Here we collect the volume per atom, bulk modulus and maximum zone-centre phonon frequency without LO shift of 13 crystals of space group P-6m2. The values come from calculations with LDA, run in VASP 6.6.1.

```
crystal     volume per atom (Å³)  bulk modulus (GPa)  max. phonon at Γ, no LO shift (cm⁻¹)
NbW2CN2                    10.20              401.96                                711.76
TiNbC2                     12.30              241.77                                683.48
YAlN2                      13.53              161.99                                667.78
LaScO3                     17.87              124.60                                664.79
NaVSeS                     16.68               79.85                                451.11
NaNbSeS                    18.14               82.78                                417.66
Al6NiRu                    14.40              140.13                                415.82
WMoTe2S2                   20.38               53.88                                408.43
MoTeSe                     21.64               50.72                                342.02
CsBa2PCl2                  34.13               29.73                                250.02
CsBa2PBr2                  36.66               28.04                                240.09
CsBa2PI2                   40.49               25.69                                228.15
Ba2AgAuBi2                 30.67               47.37                                138.29
```

Crystals with a larger volume per atom mostly have a lower bulk modulus. An exception is LaScO3. Its volume per atom of 17.87 Å³ is larger than the 16.68 Å³ of NaVSeS. Its bulk modulus of 124.60 GPa is higher than the 79.85 GPa of NaVSeS.